### Table of bulk modulus, transverse speed of sound, elastic constant C11 and elastic constant C44 for crystals that contain silicon

For 11 crystals that contain silicon, the bulk modulus, transverse speed of sound, elastic constant C11 and elastic constant C44 were calculated with r2SCAN. The program used was the unnamed code. The table below shows the results.

```
crystal        structure  bulk modulus (GPa)  transverse speed of sound (km/s)  C11 (GPa)  C44 (GPa)
SiSn7               P3m1                45.9                              2.25         84         23
Si3Sn5             P-43m                56.9                              2.74         92         45
ZnAl2SiAs4         I-42m                76.3                              3.33        119         60
PdSiGe             I-4m2               109.5                              1.01        137          1
TiPdSi      half-Heusler               157.9                              3.24        210         88
V3Si               Pm-3n               206.4                              2.69        247         53
La2Si3N4O3       P-42_1m               163.2                              4.24        298         80
LaNbSi2O8          I-4m2               187.8                              3.73        338         54
ZnSiN2               R3m               188.6                              4.56        354         81
NbSi2             P6_222               184.0                              5.18        368        145
LuNbSi2O8          I-4m2               220.9                              4.27        414        102
```

NbSi2 has the highest elastic constant C44, 145 GPa. PdSiGe has the lowest, 1 GPa. The transverse speed of sound and the elastic constant C44 tend to rise together: a higher transverse speed of sound usually goes with a higher elastic constant C44.

La2Si3N4O3 and TiPdSi do not follow this tendency. La2Si3N4O3 has the higher transverse speed of sound (4.24 km/s against 3.24 km/s), but its elastic constant C44 is lower (80 GPa against 88 GPa). The 3 crystals that contain niobium have a mean elastic constant C44 of 100 GPa. The mean for the other crystals is 54 GPa.